Calculated formation energy, band gap and effective electron mass of crystals of space group Ima2

The table lists formation energy, band gap and effective electron mass for 11 crystals of space group Ima2, calculated with PBEsol in VASP. The mean atomic mass follows directly from the composition and is not a calculation result.

```
crystal	formation energy (eV/atom)	band gap (eV)	electron mass (mₑ)	mean atomic mass (u)
SiO2	-2.879	5.70	0.604	20.0
Ca2In2O5	-2.219	1.00	0.324	43.3
Sr2In2O5	-2.198	0.98	0.300	53.9
MgZnO2	-2.089	1.74	0.249	30.4
RbHClF	-1.832	5.07	0.459	35.2
TlHClF	-1.285	2.70	0.388	65.0
HfSnN2	-0.857	1.51	0.417	81.3
MgZn2HgSe2S2	-0.712	0.94	0.108	72.2
ZnCd3SeS3	-0.632	0.90	0.106	72.2
RbYCdN2	-0.308	0.30	0.265	63.0
GaAlSb2	-0.111	0.35	0.036	85.1
```

SiO2 has the largest band gap, at 5.70 eV. RbYCdN2 has the smallest, at 0.30 eV. Effective electron mass and band gap tend to move together here. Crystals with a larger effective electron mass mostly show a larger band gap. Compared with MgZnO2, Ca2In2O5 has a larger effective electron mass (0.324 mₑ against 0.249 mₑ) but a smaller band gap (1.00 eV against 1.74 eV), contrary to the tendency.